Computed minimum direct gaps for crystals of space group Cm

The table lists the minimum direct gaps of 17 crystals of space group Cm, calculated with HSE06 in VASP 6.6.1. The geometries come from a prior relaxation with r2SCAN. The mean atomic mass is not a calculated result but follows from the chemical formula.

```
crystal        minimum direct gap (eV)  mean atomic mass (u)
Al4As3P                          2.519                  45.5
Y3Sc4N7                          1.677                  38.9
MgCu2SiSe3S                      2.237                  56.1
In2Cd3SnO8                       1.735                  58.1
Hf2Sn2SeS7                       1.029                  74.8
Al2GaPN2                         0.917                  30.4
Sc2SiSnO7                        5.977                  31.7
Sc2GaInN4                        2.612                  41.3
Sc2Sn2Se5                        1.752                  80.2
Al2Se2S                          2.304                  48.8
ScInC3N6                         3.159                  25.4
AlGaIn2As4                       1.049                  78.3
AlGaIn2Sb2As2                    0.676                  90.0
LuScC3N6                         3.512                  30.9
SiSn                             0.514                  73.4
Cu2HgSnSeS3                      0.669                  77.7
Sc3AlB2N6                        3.290                  22.3
```

The mean atomic mass is usually lower where the minimum direct gap is larger. MgCu2SiSe3S runs against this trend: its minimum direct gap is larger than that of Al2GaPN2 (2.237 eV against 0.917 eV), yet its mean atomic mass is higher (56.1 u against 30.4 u). The 7 crystals that contain scandium have a mean minimum direct gap of 3.140 eV, the others one of 1.365 eV.